What follows are the calculated distance to the site's neighbours and change in volume per atom of 7 niobium-doped crystals. The method was GFN1-xTB, and the program was tblite 0.8.0.

| crystal | crystal structure | defect | mean distance to neighbours (Å) | change in volume (%) |
|---|---|---|---|---|
| TiS2 | I4_1/amd | Nb-doped, cell of 24 atoms | 2.4045 | -3.5 |
| WMo3Se8 | Pmm2 | Nb-doped, cell of 24 atoms | 2.5383 | -2.8 |
| TiN | I4/mmm | Nb-doped, +2.25% biaxial strain in the (001) plane, cell of 32 atoms | 2.2339 | -2.3 |
| TiC | rock salt | Nb-doped, cell of 54 atoms | 2.1674 | -1.9 |
| VC | rock salt | Nb-doped, cell of 32 atoms | 2.1239 | -1.9 |
| WMoSe4 | P-6m2 | Nb-doped, −1.2% biaxial strain in the (0001) plane, cell of 24 atoms | 2.5177 | -1.5 |
| W2MoS6 | Cm | Nb-doped, cell of 36 atoms | 2.4273 | -0.8 |

The distance to the site's neighbours spans a range from 2.1239 Å for Nb-doped VC to 2.5383 Å for Nb-doped WMo3Se8. The distance to the site's neighbours and the change in volume per atom do not follow each other in any obvious way. On average, the distance to the site's neighbours is 2.4944 Å for the 3 crystals that contain molybdenum. For the rest, it is 2.2324 Å.